# Distance to the site's neighbours and change in volume per atom of point defects in crystals that contain selenium, a worked exercise

The table below lists the distance to the site's neighbours and change in volume per atom of 11 point defects in crystals that contain selenium, all calculated with PBE in VASP.

<table>
<tr><th>crystal</th><th>crystal structure</th><th>defect</th><th>mean distance to neighbours (Å)</th><th>change in volume (%)</th></tr>
<tr><td>Zn3CdHg2Se6</td><td>Cm</td><td>16.7% Al</td><td>2.479</td><td>1.600</td></tr>
<tr><td>Cd4Hg2Se5S</td><td>P3m1</td><td>Bi-doped, cell of 36 atoms</td><td>2.888</td><td>1.590</td></tr>
<tr><td>Zn5CdSe2S4</td><td>P3m1</td><td>Sb-doped, cell of 36 atoms</td><td>2.625</td><td>1.183</td></tr>
<tr><td>CdSe</td><td>zinc blende</td><td>In-doped, cell of 32 atoms</td><td>2.746</td><td>1.116</td></tr>
<tr><td>Cd5Te3Se2</td><td>R3m</td><td>Ag-doped, cell of 30 atoms</td><td>2.763</td><td>-0.892</td></tr>
<tr><td>In2Cu2Se3S</td><td>C2</td><td>8.33% As</td><td>2.500</td><td>-0.163</td></tr>
<tr><td>Ba2CuSeO2</td><td>P4/mmm</td><td>Cl-doped, cell of 24 atoms</td><td>2.252</td><td>3.889</td></tr>
<tr><td>ZnIn2Se4</td><td>I-42m</td><td>10% Si</td><td>2.337</td><td>-0.731</td></tr>
<tr><td>Zn5Se2S3</td><td>Cm</td><td>10% Ga</td><td>2.497</td><td>2.435</td></tr>
<tr><td>ZnHgSe2</td><td>P3m1</td><td>Cd-doped, cell of 32 atoms</td><td>2.681</td><td>1.446</td></tr>
<tr><td>Zn3CdSe2S2</td><td>P3m1</td><td>P-doped, cell of 32 atoms</td><td>2.337</td><td>-0.041</td></tr>
</table>

No crystal in the table exceeds the distance to the site's neighbours of Bi-doped Cd4Hg2Se5S, which is 2.888 Å, and none falls below that of Cl-doped Ba2CuSeO2, which is 2.252 Å. Knowing the change in volume per atom of a crystal in this table tells us little about its distance to the site's neighbours. Taking the 6 crystals that contain cadmium on their own, we find a mean distance to the site's neighbours of 2.640 Å. For the remainder the mean is 2.453 Å.